## Table of volume per atom, formation energy and Fermi velocity for crystals that contain titanium

This entry covers 6 crystals that contain titanium. Their volume per atom, formation energy and Fermi velocity come from PBE calculations run in SIESTA 5.4.2.

| crystal | structure | volume per atom (Å³) | formation energy (eV/atom) | mean Fermi velocity (×10⁵ m/s) |
|---|---|---|---|---|
| TiWC | P3m1 | 12.68 | -0.5139 | 2.185 |
| MgTi | R-3m | 19.26 | 0.1921 | 2.584 |
| TiCuAgRu | I-4m2 | 14.61 | -0.1013 | 2.986 |
| Ti2CN | R-3m | 9.94 | -1.4835 | 5.895 |
| TiTaSi2 | Pmm2 | 15.53 | -0.4086 | 6.099 |
| ZrTiN2 | R-3m | 10.95 | -1.9185 | 6.734 |

The formation energy ranges from -1.9185 eV/atom for ZrTiN2 up to 0.1921 eV/atom for MgTi. In general, where the formation energy is higher, the volume per atom is larger too, with some exceptions. It does not hold for TiCuAgRu and TiTaSi2. Here the crystal with the higher formation energy, TiCuAgRu (-0.1013 eV/atom against -0.4086 eV/atom), is also the one whose volume per atom is smaller (14.61 Å³ against 15.53 Å³).